**Data for point defects in crystals that contain arsenic: distance to the site's neighbours and change in volume per atom**

Listed below are 11 point defects in crystals that contain arsenic with their distance to the site's neighbours and change in volume per atom. All values were computed with r2SCAN using VASP.

| crystal | crystal structure | defect | mean distance to neighbours (Å) | change in volume (%) |
|---|---|---|---|---|
| Al5InAs6 | P-3m1 | 20% Pb | 3.15 | 8.421 |
| In7Sb5As2 | R3m | 14.3% Pb | 2.84 | 2.990 |
| In4Sb3As | Amm2 | 6.25% Cd | 2.78 | −0.443 |
| AlInAs2 | R3m | 12.5% Sn | 2.67 | 2.975 |
| Al3Ga4As7 | R3m | Bi-doped, cell of 42 atoms | 2.65 | 1.626 |
| Ta2Nb4AsP5 | Imm2 | 25% Zr | 2.64 | 2.784 |
| Al7GaAs8 | P-4m2 | Mg-doped, cell of 32 atoms | 2.56 | 0.940 |
| In2AsP | R3m | 25% Si | 2.47 | −5.311 |
| AlGa5As6 | Pm | Si-doped, cell of 24 atoms | 2.42 | 0.636 |
| B3Sb2As | P3m1 | 25% C | 2.04 | −9.921 |
| B6AsP5 | Cm | Si-doped, cell of 36 atoms | 2.02 | 0.396 |

No crystal in the table exceeds Al5InAs6 with 20% Pb in change in volume per atom (8.421 %), and none falls below B3Sb2As with 25% C (−9.921 %). A larger change in volume per atom mostly goes with a larger distance to the site's neighbours in these crystals. The trend does not hold for Ta2Nb4AsP5 with 25% Zr relative to In4Sb3As with 6.25% Cd: change in volume per atom 2.784 % against −0.443 %, distance to the site's neighbours 2.64 Å against 2.78 Å. The crystal with the larger change in volume per atom thus has the smaller distance to the site's neighbours. Si-doped B6AsP5 and In2AsP with 25% Si also depart from the tendency. Si-doped B6AsP5 has the larger change in volume per atom (0.396 % against −5.311 %), but its distance to the site's neighbours, 2.02 Å, is smaller than that of In2AsP with 25% Si, 2.47 Å. Crystals that contain aluminium (5 in the table) average 2.920 % in change in volume per atom, against −1.584 % for the others.